Using MACE-MPA-0 as implemented in MACE, we computed the surface energy and mean nearest-neighbour distance of 13 films that contain iron, and the table shows them side by side.

```json
[
  {"crystal": "FeW3(110)", "crystal structure": "Fm-3m", "film": "6.5 Å", "surface energy (J/m²)": 2.828, "mean nearest-neighbour distance (Å)": 2.6552},
  {"crystal": "Mn2Fe3(010)", "crystal structure": "Fmmm", "film": "7.8 Å", "surface energy (J/m²)": 2.528, "mean nearest-neighbour distance (Å)": 2.4111},
  {"crystal": "AlFeMo(100)", "crystal structure": "I4mm", "film": "5.7 Å", "surface energy (J/m²)": 2.462, "mean nearest-neighbour distance (Å)": 2.4808},
  {"crystal": "Fe3Si(110)", "crystal structure": "Fm-3m", "film": "7.8 Å", "surface energy (J/m²)": 2.159, "mean nearest-neighbour distance (Å)": 2.4118},
  {"crystal": "Fe3Co2Ni(110)", "crystal structure": "P4/mmm", "film": "4.0 Å", "surface energy (J/m²)": 2.049, "mean nearest-neighbour distance (Å)": 2.3696},
  {"crystal": "FeNi2Pt(110)", "crystal structure": "Imma", "film": "4.2 Å", "surface energy (J/m²)": 1.665, "mean nearest-neighbour distance (Å)": 2.4772},
  {"crystal": "FeCoSi4(11-20)", "crystal structure": "R-3m", "film": "3.8 Å", "surface energy (J/m²)": 1.539, "mean nearest-neighbour distance (Å)": 2.2902},
  {"crystal": "FePd3(110)", "crystal structure": "Pmmm", "film": "8.9 Å", "surface energy (J/m²)": 1.414, "mean nearest-neighbour distance (Å)": 2.6757},
  {"crystal": "Fe2As(100)", "crystal structure": "P4/nmm", "film": "5.4 Å", "surface energy (J/m²)": 1.371, "mean nearest-neighbour distance (Å)": 2.4508},
  {"crystal": "NdFeSi(100)", "crystal structure": "P4/nmm", "film": "4.1 Å", "surface energy (J/m²)": 1.365, "mean nearest-neighbour distance (Å)": 2.4604},
  {"crystal": "Mn2FeSn(100)", "crystal structure": "Ama2", "film": "4.3 Å", "surface energy (J/m²)": 1.183, "mean nearest-neighbour distance (Å)": 2.5663},
  {"crystal": "BaFe2As2(100)", "crystal structure": "I4/mmm", "film": "7.9 Å", "surface energy (J/m²)": 0.930, "mean nearest-neighbour distance (Å)": 2.5554},
  {"crystal": "FeSe(11-20)", "crystal structure": "NiAs type", "film": "3.8 Å", "surface energy (J/m²)": 0.123, "mean nearest-neighbour distance (Å)": 2.4748}
]
```

No other crystal in the table reaches the surface energy of FeW3(110), 2.828 J/m², and none falls below that of FeSe(11-20), 0.123 J/m². As far as this table goes, surface energy and mean nearest-neighbour distance appear unrelated.